Maximum shift of a host atom and defect formation energy computed for point defects in crystals that contain gallium

Listed below are 12 point defects in crystals that contain gallium together with their maximum shift of a host atom and defect formation energy. All values were obtained from MACE-MPA-0 calculations performed in MACE 0.3.16.

```
crystal      crystal structure                                                                 defect  max. shift of a host atom (Å)  defect formation energy (eV)
Al2GaAsP2                 Imm2                                    Al-on-Ga antisite, cell of 30 atoms                            0.0                         -0.38
GaInSe2                      –                             In-on-Ga antisite, sheet, cell of 48 atoms                            0.2                          0.05
Ga4InAs5                   R3m                      In-on-Ga antisite (site 2 of 4), cell of 30 atoms                            0.1                          0.32
GaBP2                      R3m  B vacancy, +1.6% biaxial strain in the (0001) plane, cell of 27 atoms                            0.3                          0.73
Ga4SbAsP2                  I-4                       Sb-on-P antisite (site 2 of 2), cell of 32 atoms                            0.2                          0.87
Ga2AsN                    P3m1                             Ga vacancy (4-fold site), cell of 35 atoms                            0.4                          0.97
LiGaSe2                    R3m                                      Se interstitial, cell of 29 atoms                            1.2                          1.04
Al4Ga4As3P5                 Cm                                       H interstitial, cell of 33 atoms                            0.5                          1.21
Ga2SbP                     R3m                    Ga vacancy (next to 1 P and 3 Sb), cell of 31 atoms                            0.4                          1.33
GaP                   wurtzite                                            P vacancy, cell of 35 atoms                            0.4                          1.88
ScGaIn4N6                 C2/m                                       N interstitial, cell of 25 atoms                            0.7                          2.06
GaN                   wurtzite                                       N interstitial, cell of 37 atoms                            0.6                          3.65
```

- As a tendency, the maximum shift of a host atom is larger for crystals whose defect formation energy is higher.
- The tendency does not hold for the P vacancy in GaP and the Se interstitial in LiGaSe2. Although the defect formation energy of the P vacancy in GaP is higher (1.88 eV compared with 1.04 eV), its maximum shift of a host atom, 0.4 Å, is smaller than that of the Se interstitial in LiGaSe2, 1.2 Å.
- Of the crystals listed, the N interstitial in GaN has the highest defect formation energy (3.65 eV) and the Al-on-Ga antisite in Al2GaAsP2 the lowest (-0.38 eV).